For 14 films with (100) faces, the work function and density of states near the Fermi level have been calculated with PBE, using CP2K. The results are collected in the table below. The geometries were not relaxed in the present calculations. They had been relaxed earlier with LDA.

| crystal | crystal structure | film | work function (eV) | DOS within 0.2 eV of the Fermi level (states/eV per atom) |
|---|---|---|---|---|
| InAu3(100) | Pmmn | 9.4 Å | 4.86 | 0.4 |
| PdSe2(100) | Pa-3 | 9.3 Å | 4.78 | 0.4 |
| MoSiGe(100) | Pmn2_1 | 8.4 Å | 4.67 | 0.3 |
| TaRuO4(100) | Cmmm | 9.6 Å | 4.55 | 0.7 |
| WMoSi4(100) | C2/m | 11.7 Å | 4.52 | 0.4 |
| NbMoAs2(100) | Imm2 | 8.3 Å | 4.32 | 0.8 |
| TiTaAl4(100) | P2/m | 12.1 Å | 4.32 | 0.5 |
| AlNi3Ge2(100) | – | 8 Å, Al at the surface | 4.24 | 0.5 |
| HfTiSi3Ge(100) | C2 | 4.3 Å | 4.19 | 0.5 |
| TiWO4(100) | I-4m2 | 5.8 Å | 4.17 | 0.3 |
| MgAl2InSi2(100) | Pmn2_1 | 7.9 Å | 4.14 | 0.4 |
| Ta5VC6(100) | C2/m | 19.8 Å | 3.69 | 0.3 |
| TiAg(100) | P4/nmm | 5.7 Å | 3.65 | 1.1 |
| HfSi(100) | Pnma | 13.6 Å | 2.72 | 0.5 |

The values of density of states near the Fermi level and work function do not appear to be related in any systematic way here.